Indium-doped crystals that contain nitrogen, with calculated substitution energy, distance to the site's neighbours and change in volume per atom

This entry gives substitution energy, distance to the site's neighbours and change in volume per atom for 13 indium-doped crystals that contain nitrogen. The values come from MACE-MPA-0 calculations in MACE.

| crystal | crystal structure | defect | substitution energy (eV) | mean distance to neighbours (Å) | change in volume (%) |
|---|---|---|---|---|---|
| HfGeSn2N4 | Cm | In-doped, cell of 32 atoms | 0.60 | 2.160 | 2.5 |
| CrMo3N4 | P-3m1 | In-doped, cell of 32 atoms | 2.95 | 2.238 | 2.7 |
| TiN | rock salt | In-doped, cell of 32 atoms | 5.41 | 2.200 | 2.7 |
| AlN | rock salt | In-doped, cell of 54 atoms | 5.30 | 2.155 | 3.0 |
| Ge2SiN4 | Cc | In-doped, cell of 28 atoms | 1.58 | 2.126 | 2.9 |
| ScTi3N4 | Pm-3m | In-doped, cell of 32 atoms | 5.01 | 2.248 | 2.2 |
| Y3SiBrN4 | P-43m | In-doped, cell of 36 atoms | 4.05 | 2.550 | −0.2 |
| Si3N4 | Fd-3m | In-doped, cell of 28 atoms | 5.37 | 2.115 | 3.5 |
| WMoN2 | P3m1 | In-doped, cell of 36 atoms | 1.01 | 2.328 | 1.5 |
| KMgScN2 | P-4m2 | In-doped, cell of 40 atoms | 1.73 | 2.220 | 3.2 |
| GaAlN2 | Cm | In-doped, cell of 36 atoms | 3.31 | 2.127 | 2.3 |
| Ge3N4 | Fd-3m | In-doped, cell of 28 atoms | 0.27 | 2.107 | 2.8 |
| TiMoN2 | P3m1 | In-doped, cell of 32 atoms | 3.53 | 2.326 | 2.0 |

The distance to the site's neighbours mostly runs against the change in volume per atom. A larger change in volume per atom tends to mean a smaller distance to the site's neighbours. An example that breaks the trend is In-doped KMgScN2, whose change in volume per atom of 3.2 % is larger than the 2.3 % of In-doped GaAlN2, but whose distance to the site's neighbours of 2.220 Å is larger than the 2.127 Å of In-doped GaAlN2. Change in volume per atom ranges from −0.2 % for In-doped Y3SiBrN4 to 3.5 % for In-doped Si3N4. The defects are neutral. Their energies are for atoms exchanged with the pure elements.